Below are the substitution energy, distance to the site's neighbours and change in volume per atom of 9 phosphorus-doped crystals. The calculations used MACE-MPA-0+D3(BJ) as implemented in MACE.

```
crystal,crystal structure,defect,substitution energy (eV),mean distance to neighbours (Å),change in volume (%)
Zn6TeSe3S2,P3m1,"P-doped, cell of 36 atoms",1.24,2.292,-0.9
HfTi3O8,C222,"P-doped, cell of 36 atoms",7.23,2.326,2.0
WSe2,P6_3/mmc,"P-doped, cell of 24 atoms",0.93,2.408,-0.6
WMoSe2S2,P3m1,"P-doped, cell of 24 atoms",1.04,2.414,-1.8
Li8S3O,Pm-3m,"P-doped, cell of 48 atoms",3.82,2.447,2.9
Hf4TeSe7,Pm,"P-doped, cell of 24 atoms",1.70,2.514,-0.8
ZrHf3Se3S5,Pm,"P-doped, cell of 24 atoms",2.27,2.527,-0.2
Hf3Se2S4,P-3m1,"P-doped, cell of 36 atoms",1.93,2.532,-0.6
Mg3SeS2,P-3m1,"P-doped, cell of 24 atoms",1.99,2.575,-0.5
```

Compared pair by pair, the crystal whose change in volume per atom is larger usually has the higher substitution energy too. P-doped WSe2 and P-doped Zn6TeSe3S2 go against this tendency. P-doped WSe2 has the larger change in volume per atom (−0.6 % against −0.9 %), yet its substitution energy is lower: 0.93 eV against 1.24 eV. The substitution energy is highest for P-doped HfTi3O8, at 7.23 eV, and lowest for P-doped WSe2, at 0.93 eV. The defects carry no charge. Atoms removed or added are exchanged with the pure elements.